A table of crystals that contain yttrium with their Young's modulus, Debye temperature and mean nearest-neighbour distance

In the table, 11 crystals that contain yttrium appear with their Young's modulus, Debye temperature and mean nearest-neighbour distance. Each value was calculated with SevenNet-l3i5 in SevenNet.

```
crystal,structure,Young's modulus (GPa),elastic Debye temperature (K),mean nearest-neighbour distance (Å)
YTaO4,Pmn2_1,52.08,253,1.95
NaYGe2O6,P4/mmm,254.85,646,2.03
Y2ScAl2N5,R3m,114.67,447,2.03
LaLuYScO6,R3,144.45,416,2.19
LuYO3,P2/m,109.86,321,2.23
LaLu2YO6,Pm,112.66,317,2.24
YSc2N3,Immm,295.67,707,2.28
YScIn2N4,P-1,217.27,503,2.30
La2LuYO6,P3m1,67.64,252,2.32
Y2Sc3InN6,P3m1,262.38,615,2.33
Y3Sb2As,Immm,79.92,253,3.00
```

The Young's modulus was highest for YSc2N3 and lowest for YTaO4, with values of 295.67 GPa and 52.08 GPa. On the whole, the Debye temperature was higher where the Young's modulus was higher. One exception was LaLuYScO6. Its Young's modulus of 144.45 GPa was higher than the 114.67 GPa of Y2ScAl2N5, but its Debye temperature of 416 K was lower than the 447 K of Y2ScAl2N5. The 4 crystals that contain nitrogen had a mean Young's modulus of 222.50 GPa, against 117.35 GPa for the rest.